Below are formation energy and minimum optical phonon frequency for 11 crystals that contain sulfur. Every value comes from MACE-MPA-0 calculations done in MACE.

```
crystal              formation energy (eV/atom)  min. optical phonon at Γ (cm⁻¹)
Cu3SbS4 (I-43m)                          0.3355                           -137.4
MgPb2SeS2 (Imm2)                        -0.7577                           -131.7
Zn2Cd4Se3S3 (P-3m1)                     -0.4543                           -105.8
Cu3SeS2 (P-6m2)                         -0.1716                            -33.9
HgPbTeS (R3m)                           -0.1600                             10.2
Zn2Hg2SeS3 (R3m)                        -0.4415                             24.6
Mg2Zn2CdS5 (Imm2)                       -1.0136                             47.1
Mg4TeSe2S (Pm)                          -1.1829                             48.3
TiZnCu2S4 (Pmn2_1)                      -0.7456                             56.2
CaS2 (I4/mmm)                           -1.2424                             57.6
ZrMoS2 (Pmm2)                           -0.9196                             93.5
```

- Range of formation energy: from -1.2424 eV/atom for CaS2 up to 0.3355 eV/atom for Cu3SbS4.
- Sorting by formation energy roughly reverses the order by minimum optical phonon frequency, with a higher formation energy usually meaning a lower minimum optical phonon frequency.
- An exception is HgPbTeS against MgPb2SeS2. Its formation energy is higher (-0.1600 eV/atom against -0.7577 eV/atom), yet its minimum optical phonon frequency is higher (10.2 cm⁻¹ against -131.7 cm⁻¹).

Negative entries in the phonon table stand for imaginary frequencies, so the structure is not stable in this form.